Point defects in crystals that contain germanium, calculated maximum atomic spin moment and maximum gap near the Fermi level

Below are maximum atomic spin moment and maximum gap near the Fermi level for 8 point defects in crystals that contain germanium. These are calculated values, obtained with HSE03 in VASP. Relaxation of the structures was done earlier with r2SCAN, not with the method used here.

| crystal | crystal structure | defect | max. spin moment of an atom (μB) | max. gap near the Fermi level (eV) |
|---|---|---|---|---|
| K2GeF6 | P-3m1 | K vacancy, cell of 26 atoms | 0.1 | 8.1 |
| Si2GeSnO8 | Cmm2 | Si vacancy (site 2 of 2), cell of 23 atoms | 0.7 | 2.4 |
| SiGe | zinc blende | Zn-doped, cell of 54 atoms | 0.1 | 0.5 |
| Mg4SiGeO8 | P3m1 | Mg vacancy (site 1 of 2), cell of 27 atoms | 0.4 | 4.2 |
| LaYGeO5 | Pc | H interstitial, cell of 33 atoms | 0.2 | 3.0 |
| Si3Ge3N8 | Pm | Sb-doped, cell of 28 atoms | 0.2 | 1.9 |
| SiGe5N8 | Pm | Ge vacancy (site 3 of 5), cell of 27 atoms | 0.6 | 1.2 |
| GeSnBi4Se8 | – | 12.5% Pb, sheet | 0.1 | 0.3 |

No clear link between the maximum gap near the Fermi level and the maximum atomic spin moment is seen here. For the K vacancy in K2GeF6 the maximum gap near the Fermi level is 8.1 eV, the largest value here. For GeSnBi4Se8 with 12.5% Pb it is 0.3 eV, the smallest value.